A comparison of density of states near the Fermi level, net spin moment per atom and degree of spin polarisation near the Fermi level across crystals that contain vanadium

This table summarises the density of states near the Fermi level, net spin moment per atom and degree of spin polarisation near the Fermi level of 17 crystals that contain vanadium. The values are not measured but were calculated with PBEsol in GPAW.

| crystal | structure | DOS within 0.2 eV of the Fermi level (states/eV per atom) | net moment per atom (μB) | degree of spin polarisation (%) |
|---|---|---|---|---|
| VSe | wurtzite | 0.7 | 1.50 | 89 |
| SrCaVO4 | I4mm | 0.3 | 0.12 | 82 |
| VNiSi | half-Heusler | 1.3 | 0.29 | 79 |
| VPt3 | Cu3Au type | 1.1 | 0.31 | 75 |
| VTeO | Cmmm | 0.7 | 0.44 | 72 |
| Sr2VSbO6 | P4/mmm | 0.2 | 0.15 | 70 |
| VMn2FeO6 | P4/mmm | 0.3 | 1.25 | 57 |
| RbVCuN2 | P-4m2 | 0.4 | 0.18 | 52 |
| TiVBe4 | F-43m | 0.8 | 0.37 | 46 |
| Sr2VCrO6 | P4/mmm | 0.4 | 0.18 | 39 |
| VMnPbAs | P3m1 | 0.7 | 0.74 | 38 |
| V2SeO2 | I4_1md | 0.8 | 0.48 | 31 |
| VCr2Te4 | C2/m | 0.6 | 1.07 | 28 |
| Ti3V3Si2Ge | P-6 | 1.1 | 0.16 | 28 |
| Zr2VN3 | Immm | 0.5 | 0.19 | 24 |
| VCdSb2 | R3m | 0.9 | 0.41 | 23 |
| V3Te4 | C2/m | 0.7 | 0.29 | 12 |

No clear relation between the density of states near the Fermi level and the degree of spin polarisation near the Fermi level is evident in this table. Of the crystals listed, VSe has the highest degree of spin polarisation near the Fermi level, at 89 %, and V3Te4 the lowest degree of spin polarisation near the Fermi level, at 12 %.